**Calculated surface energy and mean nearest-neighbour distance of films with (100) faces that contain phosphorus**

For 18 films with (100) faces that contain phosphorus, the table gives surface energy and mean nearest-neighbour distance as calculated with PET-OMat-S+D3(BJ) in UPET 0.3.1.

| crystal | crystal structure | film | surface energy (J/m²) | mean nearest-neighbour distance (Å) |
|---|---|---|---|---|
| NbAsP(100) | C2/m | 4.0 Å | 1.708 | 2.52 |
| TaNbP2(100) | Imm2 | 6.6 Å | 3.288 | 2.47 |
| Ga3Sb2P(100) | Imm2 | 8.3 Å | 0.705 | 2.45 |
| Ga3SbAsP(100) | Imm2 | 10.1 Å | 0.752 | 2.45 |
| Ga2In3P5(100) | C2 | 18.0 Å | 1.197 | 2.43 |
| Ga6Sb2AsP3(100) | C2 | 18.4 Å | 0.733 | 2.42 |
| AlInP2(100) | P-4m2 | 10.0 Å | 0.960 | 2.42 |
| TaP2(100) | C2/m | 15.4 Å | 2.744 | 2.41 |
| Al5Sb2P3(100) | I-4m2 | 8.1 Å | 0.876 | 2.41 |
| AlIn2AsP2(100) | Imm2 | 4.2 Å | 0.724 | 2.41 |
| Hf4P4C(100) | I4/mmm | 9.1 Å | 0.971 | 2.39 |
| GaInP2(100) | Pmn2_1 | 4.0 Å | 0.739 | 2.37 |
| Al3Ga2As3P2(100) | Imm2 | 4.0 Å | 0.806 | 2.36 |
| Al2Ga3P5(100) | I-4m2 | 5.8 Å | 1.120 | 2.34 |
| In2PN(100) | Pmn2_1 | 5.7 Å | 1.015 | 2.23 |
| Al5P4N(100) | Imm2 | 5.6 Å | 1.187 | 2.15 |
| B3PN2(100) | Imm2 | 8.3 Å | 1.515 | 1.60 |
| GaPO4(100) | I-4 | 7.5 Å | 0.976 | 1.60 |

In this table, mean nearest-neighbour distance and surface energy show no clear relation. AlInP2(100) and TaP2(100) have nearly the same mean nearest-neighbour distance, 2.42 Å and 2.41 Å, but clearly different surface energies, 0.960 J/m² and 2.744 J/m². TaNbP2(100) has the highest surface energy, 3.288 J/m², and Ga3Sb2P(100) the lowest, 0.705 J/m².